For 6 crystals of the WC type that contain sulfur, the mean nearest-neighbour distance and lattice parameter c were obtained from LDA calculations carried out in SIESTA, and the results are compiled below.

```
crystal  mean nearest-neighbour distance (Å)  c (Å)
ZrS                                     2.60  3.412
HfS                                     2.56  3.382
SnS                                     2.88  3.750
GeS                                     2.69  3.506
TiS                                     2.44  3.175
CdS                                     2.71  3.368
```

A larger mean nearest-neighbour distance is generally accompanied by a larger lattice parameter c, although the trend is not strict. An exception is provided by CdS and ZrS: CdS has the larger mean nearest-neighbour distance (2.71 Å against 2.60 Å), yet its lattice parameter c is smaller (3.368 Å against 3.412 Å). No uniform trend in lattice parameter c is observed along the series TiS 3.175 Å, ZrS 3.412 Å, HfS 3.382 Å, in which one element is exchanged for successively heavier members of the same group.